### Computed effective electron mass, mean nearest-neighbour distance and density for crystals that contain phosphorus

We calculated the effective electron mass, mean nearest-neighbour distance and density of 11 crystals that contain phosphorus with LDA, using VASP 6.6.1, and collected the results in the table.

| crystal | electron mass (mₑ) | mean nearest-neighbour distance (Å) | density (g/cm³) |
|---|---|---|---|
| GaIn2AsP2 (P3m1) | 0.035 | 2.446 | 5.048 |
| GaIn2AsP2 (Imm2) | 0.042 | 2.417 | 5.070 |
| Ga6As5P (P3m1) | 0.045 | 2.404 | 5.266 |
| AlGa6InAs6P2 (Cm) | 0.052 | 2.402 | 5.017 |
| AlGaIn2As2P2 (Pmm2) | 0.068 | 2.430 | 4.764 |
| Al6AsP5 (P-4m2) | 0.306 | 2.367 | 2.640 |
| AlP (zinc blende) | 0.314 | 2.357 | 2.387 |
| Al2GaP3 (P3m1) | 0.329 | 2.348 | 2.999 |
| Al2BAsP2 (P3m1) | 0.331 | 2.208 | 3.115 |
| LiGe3P3 (Pmc2_1) | 0.385 | 2.376 | 3.917 |
| CsZnBAsPO8 (P1) | 0.612 | 1.677 | 4.006 |

Crystals with a larger mean nearest-neighbour distance mostly have a smaller effective electron mass. One pair that goes against it is AlGaIn2As2P2 (mean nearest-neighbour distance 2.430 Å, effective electron mass 0.068 mₑ) and Ga6As5P (mean nearest-neighbour distance 2.404 Å, effective electron mass 0.045 mₑ). AlGaIn2As2P2 has the larger mean nearest-neighbour distance, yet its effective electron mass is larger.

Mean effective electron mass: 0.095 mₑ for the 6 crystals that contain gallium, 0.390 mₑ for all others. For AlGa6InAs6P2 the mean nearest-neighbour distance is 2.402 Å and the effective electron mass 0.052 mₑ. For LiGe3P3 these are 2.376 Å and 0.385 mₑ: nearly the same mean nearest-neighbour distance, clearly different effective electron mass. CsZnBAsPO8 has the largest effective electron mass, 0.612 mₑ, and GaIn2AsP2 (P3m1) the smallest, 0.035 mₑ. Calculations like these do not tell us whether all of these crystals can be made. Some of them exist only on paper.